## Crystals that contain nitrogen, calculated density and volume per atom

In the table below, 14 crystals that contain nitrogen are listed together with their density and volume per atom, which were calculated with GFN1-xTB using tblite 0.8.0. The mean atomic mass in the table is not a result of the calculations but follows from the formula.

```json
[
  {"crystal": "Ga5InAs5N (P3m1)", "density (g/cm³)": 5.332, "volume per atom (Å³)": 22.114, "mean atomic mass (u)": 71.00},
  {"crystal": "Si3N4 (P6_3/m)", "density (g/cm³)": 2.938, "volume per atom (Å³)": 11.326, "mean atomic mass (u)": 20.04},
  {"crystal": "B2AsN (Cmm2)", "density (g/cm³)": 3.444, "volume per atom (Å³)": 13.327, "mean atomic mass (u)": 27.64},
  {"crystal": "B8PN7 (Cm)", "density (g/cm³)": 3.392, "volume per atom (Å³)": 6.594, "mean atomic mass (u)": 13.47},
  {"crystal": "TiVN2 (Pmm2)", "density (g/cm³)": 6.058, "volume per atom (Å³)": 8.690, "mean atomic mass (u)": 31.71},
  {"crystal": "AlB5N6 (Cm)", "density (g/cm³)": 3.376, "volume per atom (Å³)": 6.767, "mean atomic mass (u)": 13.76},
  {"crystal": "Si3N4 (Fd-3m)", "density (g/cm³)": 3.691, "volume per atom (Å³)": 9.016, "mean atomic mass (u)": 20.04},
  {"crystal": "Al3GaAs3N (Cm)", "density (g/cm³)": 4.243, "volume per atom (Å³)": 19.051, "mean atomic mass (u)": 48.68},
  {"crystal": "HfTi5N6 (C2/m)", "density (g/cm³)": 7.492, "volume per atom (Å³)": 9.269, "mean atomic mass (u)": 41.82},
  {"crystal": "TiN (P6_3/mmc)", "density (g/cm³)": 5.231, "volume per atom (Å³)": 9.820, "mean atomic mass (u)": 30.94},
  {"crystal": "In5As4N (Cm)", "density (g/cm³)": 5.919, "volume per atom (Å³)": 24.907, "mean atomic mass (u)": 88.78},
  {"crystal": "Al4Ga2As3P2N (Cm)", "density (g/cm³)": 3.735, "volume per atom (Å³)": 20.305, "mean atomic mass (u)": 45.67},
  {"crystal": "Si4GeSnN8 (P1)", "density (g/cm³)": 4.438, "volume per atom (Å³)": 11.111, "mean atomic mass (u)": 29.70},
  {"crystal": "TiN (NiAs type)", "density (g/cm³)": 5.276, "volume per atom (Å³)": 9.736, "mean atomic mass (u)": 30.94}
]
```

In5As4N is found to have the largest volume per atom in the table (24.907 Å³), while B8PN7 has the smallest (6.594 Å³). Crystals with a higher mean atomic mass mostly have a larger volume per atom as well. This does not hold for TiVN2 and Si3N4 (P6_3/m). The mean atomic mass of TiVN2 is higher (31.71 u against 20.04 u), but its volume per atom is smaller (8.690 Å³ against 11.326 Å³). The mean volume per atom is 19.941 Å³ among the 5 crystals that contain arsenic and 9.148 Å³ among those that do not.